## Calculated density of states near the Fermi level, mean nearest-neighbour distance and maximum zone-centre phonon frequency without LO shift for crystals of three elements

We start from 10 crystals of three elements. For each of them the table gives the density of states near the Fermi level, mean nearest-neighbour distance and maximum zone-centre phonon frequency without LO shift, calculated at the rev-vdW-DF2 level with CP2K.

```
crystal	structure	DOS within 0.2 eV of the Fermi level (states/eV per atom)	mean nearest-neighbour distance (Å)	max. phonon at Γ, no LO shift (cm⁻¹)
Si3Sn4C	Pm	0.3	2.32	713.3
Sc3PbC	Pm-3m	0.5	2.46	476.5
GePb4C3	Amm2	0.2	2.41	455.8
HfNbS4	P2/m	0.4	2.50	350.2
GeSnP2	I-42d	0.1	2.50	335.9
Ti2AlMo	Heusler	0.7	2.74	333.3
PdPtSi	half-Heusler	0.5	2.48	321.9
SrFe2As2	I4/mmm	0.7	2.51	315.1
TiSnSe4	C2/m	0.4	2.62	259.7
Hg2TeS	R3m	0.1	2.66	226.6
```

- Crystals with a larger mean nearest-neighbour distance mostly have a lower maximum zone-centre phonon frequency without LO shift, although this is a tendency rather than a strict rule.
- Ti2AlMo and SrFe2As2 go against this. The mean nearest-neighbour distance is larger for Ti2AlMo (2.74 Å) than for SrFe2As2 (2.51 Å), whereas the maximum zone-centre phonon frequency without LO shift of Ti2AlMo, 333.3 cm⁻¹, is higher than that of SrFe2As2, 315.1 cm⁻¹.
- Split the table into the 3 crystals that contain carbon and the rest. The mean maximum zone-centre phonon frequency without LO shift is 548.5 cm⁻¹ in the first group and 306.1 cm⁻¹ in the second.
- The maximum zone-centre phonon frequency without LO shift ranges from 226.6 cm⁻¹ for Hg2TeS to 713.3 cm⁻¹ for Si3Sn4C.